This table holds densities of states near the Fermi level of 16 crystals that contain sulfur. None of it is measured. I calculated everything with PBE+D3(BJ) in Quantum ESPRESSO. The mean atomic mass follows from the formula alone.

| crystal | structure | mean atomic mass (u) | DOS within 0.2 eV of the Fermi level (states/eV per atom) |
|---|---|---|---|
| InS | zinc blende | 73 | 0.58 |
| InS | rock salt | 73 | 0.49 |
| SnBi2S6 | R3 | 81 | 0.47 |
| AgS2N | Imm2 | 46 | 0.43 |
| GaAgSeS | P-6m2 | 72 | 0.39 |
| GaAuSeS | P-6m2 | 94 | 0.35 |
| ZnSnPbS4 | R3m | 74 | 0.28 |
| ZnSiPbS4 | R3m | 61 | 0.26 |
| ZnGeS3 | R3m | 47 | 0.25 |
| Al2CuS4 | R3m | 35 | 0.24 |
| ZnSiS3 | R3m | 38 | 0.24 |
| AuSbS2 | P4mm | 96 | 0.23 |
| GaAuS2 | R3m | 83 | 0.23 |
| GaAgSeS | Amm2 | 72 | 0.21 |
| GeSeS | P-3m1 | 61 | 0.21 |
| GaSb3Te5S | R3m | 111 | 0.16 |

The density of states near the Fermi level and the mean atomic mass show no clear connection here. Of all entries, InS (zinc blende) has the highest density of states near the Fermi level (0.58 states/eV per atom) and GaSb3Te5S the lowest (0.16 states/eV per atom).